Net spin moment per atom and volume per atom of crystals that contain europium

Listed are 13 crystals that contain europium with their net spin moment per atom and volume per atom, as calculated with PBE+U in VASP.

```json
[
  {"crystal": "Li2Eu2Hg", "structure": "P4/mbm", "net moment per atom (μB)": 0.00, "volume per atom (Å³)": 29.59},
  {"crystal": "Ba6EuCl2F12", "structure": "P-6", "net moment per atom (μB)": 0.33, "volume per atom (Å³)": 19.57},
  {"crystal": "EuPb6Br2F12", "structure": "P-6", "net moment per atom (μB)": 0.33, "volume per atom (Å³)": 18.50},
  {"crystal": "EuNi10P2", "structure": "P4/nmm", "net moment per atom (μB)": 0.49, "volume per atom (Å³)": 12.01},
  {"crystal": "Ca4EuNi5", "structure": "P2_1/m", "net moment per atom (μB)": 0.70, "volume per atom (Å³)": 22.30},
  {"crystal": "EuB2Se4", "structure": "R-3", "net moment per atom (μB)": 1.00, "volume per atom (Å³)": 26.76},
  {"crystal": "EuNi2Ge4", "structure": "Fddd", "net moment per atom (μB)": 1.01, "volume per atom (Å³)": 20.43},
  {"crystal": "Eu2Y3GaCo5", "structure": "Cmcm", "net moment per atom (μB)": 1.03, "volume per atom (Å³)": 20.83},
  {"crystal": "Eu2CoAu8", "structure": "P4/mmm", "net moment per atom (μB)": 1.12, "volume per atom (Å³)": 22.53},
  {"crystal": "Eu2AlPd5Si4", "structure": "Pmmm", "net moment per atom (μB)": 1.18, "volume per atom (Å³)": 17.71},
  {"crystal": "La3Eu4Ni12Pt4", "structure": "I-42m", "net moment per atom (μB)": 1.20, "volume per atom (Å³)": 17.85},
  {"crystal": "Eu4Fe3C6", "structure": "R-3m", "net moment per atom (μB)": 1.97, "volume per atom (Å³)": 14.43},
  {"crystal": "CaEuHg", "structure": "Pnma", "net moment per atom (μB)": 2.56, "volume per atom (Å³)": 34.43}
]
```

The volume per atom ranges from 12.01 Å³ for EuNi10P2 to 34.43 Å³ for CaEuHg. There is no evident relation between the net spin moment per atom and the volume per atom among the crystals listed.